Here are net spin moments per atom for 8 crystals of the Cu3Au type. The calculations used HSE06 and were carried out in the unnamed code. The crystal structures were relaxed with PBEsol before these calculations. The mean atomic mass is not a result of the calculations. It follows from the formula.

| crystal | net moment per atom (μB) | mean atomic mass (u) |
|---|---|---|
| AlNi3 | 0.30 | 50.8 |
| CrPt3 | 0.66 | 159.3 |
| CrPd3 | 0.81 | 92.8 |
| FePd3 | 1.14 | 93.8 |
| MnNi3 | 1.44 | 57.8 |
| FeNi3 | 1.51 | 58.0 |
| Co3Rh | 1.77 | 69.9 |
| FeCo3 | 2.18 | 58.2 |

The net spin moment per atom ranges from 0.30 μB for AlNi3 to 2.18 μB for FeCo3. The mean atomic mass does not follow the net spin moment per atom in any clear way here. For the 3 crystals that contain iron, the net spin moment per atom averages 1.61 μB. For all others it averages 1.00 μB.